Computed density, formation energy and volume per atom of selected crystals of four elements

This table reports calculated density, formation energy and volume per atom for 13 crystals of four elements. The calculations used rVV10 in the unnamed plane-wave code.

```
crystal,structure,density (g/cm³),formation energy (eV/atom),volume per atom (Å³)
ReSnSe2S2,P-3m1,6.49,-0.194,22.477
Ge4TeSe2S,Cm,4.92,-0.241,25.662
CaAlSiH,P3m1,2.27,-0.418,17.608
In8TeSe6S,P3m1,5.17,-0.461,31.185
HfVPd3Se10,Cm,6.68,-0.485,22.193
YGaGe2Se5,P3m1,5.19,-0.712,24.832
TiSnPb2S6,Pmm2,4.90,-0.731,26.228
CrCoS2Br2,Pmm2,4.35,-0.732,21.295
ZrSn2Se2S4,C2/m,4.55,-0.739,24.915
Hf3TaSe6S2,P2/m,7.18,-1.223,24.174
ZrHfSe2S2,P3m1,5.58,-1.498,24.398
Zr2Hf3SeS9,Cm,5.18,-1.658,23.214
MgHfGe2O5,P3m1,5.15,-2.106,15.335
```

The density shows no systematic dependence on the formation energy among these crystals. A mean density of 5.66 g/cm³ is found for the 9 crystals that contain selenium, against 4.17 g/cm³ for the rest. The lowest density in the table is that of CaAlSiH (2.27 g/cm³), and the highest density is that of Hf3TaSe6S2 (7.18 g/cm³).